**Table of minimum optical phonon frequency, formation energy and volume per atom for crystals of space group P3m1**

The table lists the calculated minimum optical phonon frequency, formation energy and volume per atom of 10 crystals of space group P3m1, obtained with rVV10 in the unnamed plane-wave code.

<table>
<tr><th>crystal</th><th>min. optical phonon at Γ (cm⁻¹)</th><th>formation energy (eV/atom)</th><th>volume per atom (Å³)</th></tr>
<tr><td>GaGe2SbTe5</td><td>-52</td><td>-0.1140</td><td>29.97</td></tr>
<tr><td>In3GeBiTe7</td><td>-58</td><td>-0.2017</td><td>32.58</td></tr>
<tr><td>Ga2BrN</td><td>-26</td><td>-0.2875</td><td>21.23</td></tr>
<tr><td>In3GeSbSe7</td><td>-72</td><td>-0.3867</td><td>26.46</td></tr>
<tr><td>Ga4TeSe3</td><td>17</td><td>-0.4807</td><td>27.23</td></tr>
<tr><td>Zr4Te7Se</td><td>10</td><td>-0.7827</td><td>31.09</td></tr>
<tr><td>TiTeS</td><td>108</td><td>-1.0362</td><td>23.90</td></tr>
<tr><td>Sc3GeSbSe7</td><td>17</td><td>-1.1044</td><td>25.40</td></tr>
<tr><td>Hf2TeSe2S</td><td>21</td><td>-1.2389</td><td>26.29</td></tr>
<tr><td>ZrHfSe2S2</td><td>24</td><td>-1.4979</td><td>24.40</td></tr>
</table>

- The highest formation energy, -0.1140 eV/atom, belongs to GaGe2SbTe5, the lowest, -1.4979 eV/atom, to ZrHfSe2S2.
- The formation energy broadly runs against the minimum optical phonon frequency: crystals whose minimum optical phonon frequency is higher mostly have a lower formation energy.
- GaGe2SbTe5 departs from this: its minimum optical phonon frequency is higher than that of In3GeSbSe7 (-52 cm⁻¹ against -72 cm⁻¹), yet its formation energy is higher (-0.1140 eV/atom against -0.3867 eV/atom).
- The mean formation energy is -1.2577 eV/atom for the 3 crystals that contain sulfur and -0.4797 eV/atom for the remainder.

The table reports imaginary phonon frequencies with a negative sign. A structure with such a frequency is not stable in the form considered.